## Log entry: substitution energy and change in volume per atom of point defects in crystals that contain molybdenum

This entry collects substitution energy and change in volume per atom of 21 point defects in crystals that contain molybdenum. We calculated everything with PBE, using the unnamed code.

\begin{tabular}{lrrrr}
\hline
crystal & crystal structure & defect & substitution energy (eV) & change in volume (\%) \\
\hline
TiMoN2 & P6\_3/mmc & V-doped, cell of 32 atoms & -0.873 & -0.7 \\
ZrWMo2Si4 & Pmm2 & Ta-doped, cell of 32 atoms & -0.509 & 0.4 \\
Ba2CaMoO6 & I4/m & La-doped, cell of 30 atoms & -0.600 & -1.0 \\
Ti3Al2Mo3C4 & P3m1 & Nb-doped, cell of 48 atoms & -0.624 & 0.4 \\
PtIrMo6 & Pm-3 & Ag-doped, cell of 32 atoms & 1.982 & 0.3 \\
TaW2Mo2N5 & P3m1 & C-doped, cell of 40 atoms & -0.461 & 0.0 \\
Al5Mo & R-3c & Zn-doped, cell of 36 atoms & 0.180 & 0.0 \\
NbMoN2 & P3m1 & Zr-doped, cell of 32 atoms & -0.669 & 0.8 \\
W2MoN3 & Cm & V-doped, cell of 36 atoms & -2.027 & -0.8 \\
TaMoCN & P3m1 & Bi-doped, cell of 32 atoms & 7.029 & 2.4 \\
Co3Mo & P6\_3/mmc & Fe-doped, cell of 24 atoms & 0.119 & 0.0 \\
TiMoSi & Ima2 & Al-doped, cell of 24 atoms & 1.250 & 0.9 \\
TaMoN2 & P-3m1 & Sn-doped, cell of 32 atoms & 4.311 & 2.4 \\
Al10WMo & P312 & Ge-doped, cell of 48 atoms & 0.568 & 0.1 \\
AuIrMo6 & Pm-3 & In-doped, cell of 32 atoms & 0.089 & 0.4 \\
VMoN2 & P6\_3/mmc & W-doped, cell of 32 atoms & 1.518 & 1.2 \\
TaMoC2 & P-6m2 & N-doped, cell of 48 atoms & -1.677 & -0.2 \\
ReMoTe2S2 & Imm2 & W-doped, cell of 24 atoms & 0.445 & 0.0 \\
W3Mo5N8 & Cm & V-doped, cell of 32 atoms & -1.728 & -0.9 \\
MoN & P6\_3mc & Cl-doped, cell of 32 atoms & 3.594 & 3.0 \\
TiMo7N8 & P3m1 & F-doped, cell of 32 atoms & -0.149 & 1.6 \\
\hline
\end{tabular}

Change in volume per atom and substitution energy tend to go up together here: where the change in volume per atom is larger, the substitution energy is mostly higher as well. Zr-doped NbMoN2 and Zn-doped Al5Mo don't fit this. The change in volume per atom of Zr-doped NbMoN2 is larger (0.8 % vs. 0.0 %), but its substitution energy of -0.669 eV is lower than the 0.180 eV of Zn-doped Al5Mo. Same story for F-doped TiMo7N8 versus Ag-doped PtIrMo6. The change in volume per atom of F-doped TiMo7N8 is larger, 1.6 % compared with 0.3 %, but its substitution energy is lower, at -0.149 eV against 1.982 eV for Ag-doped PtIrMo6. Cl-doped MoN comes out with the largest change in volume per atom, 3.0 %. The smallest change in volume per atom belongs to La-doped Ba2CaMoO6, at -1.0 %. Defect energies are for neutral defects, with atoms exchanged with the pure elements.